**Computed density and volume per atom for crystals of space group Pm-3m**

Calculations with PBE in VASP gave the density and volume per atom of 13 crystals of space group Pm-3m, which are collected in the table below. The column of mean atomic mass followed from the formula alone and was not part of the calculated results.

\begin{tabular}{lrrr}
\hline
crystal & density (g/cm³) & volume per atom (Å³) & mean atomic mass (u) \\
\hline
Sr3PbO & 5.70 & 28.297 & 97.2 \\
Sr3SnO & 4.75 & 27.803 & 79.5 \\
Sn3PbS4 & 5.62 & 25.545 & 86.4 \\
Rb3NaH4 & 2.37 & 24.847 & 35.4 \\
NaLi3Cl4 & 2.05 & 18.796 & 23.2 \\
Li4Mg8Ga3Ag & 3.02 & 18.523 & 33.7 \\
Mg3SnO & 4.09 & 16.862 & 41.5 \\
Ca4SO3 & 2.97 & 16.777 & 30.0 \\
Ta4C & 15.06 & 16.224 & 147.2 \\
HgRu3C & 12.38 & 13.836 & 103.2 \\
Ce3HfO8 & 7.81 & 12.885 & 60.6 \\
Cu3RhN & 8.83 & 11.566 & 61.5 \\
TaNb3N4 & 9.93 & 10.783 & 64.5 \\
\hline
\end{tabular}

Crystals with a higher mean atomic mass tended to have a higher density as well. Compared with TaNb3N4, Sr3PbO had a higher mean atomic mass, 97.2 u against 64.5 u, and yet a lower density, 5.70 g/cm³ against 9.93 g/cm³, contrary to the tendency. Despite its heavier atoms, Sr3PbO had a lower density than TaNb3N4. This followed entirely from the space they occupied: the volume per atom was 28.297 Å³ for Sr3PbO and 10.783 Å³ for TaNb3N4.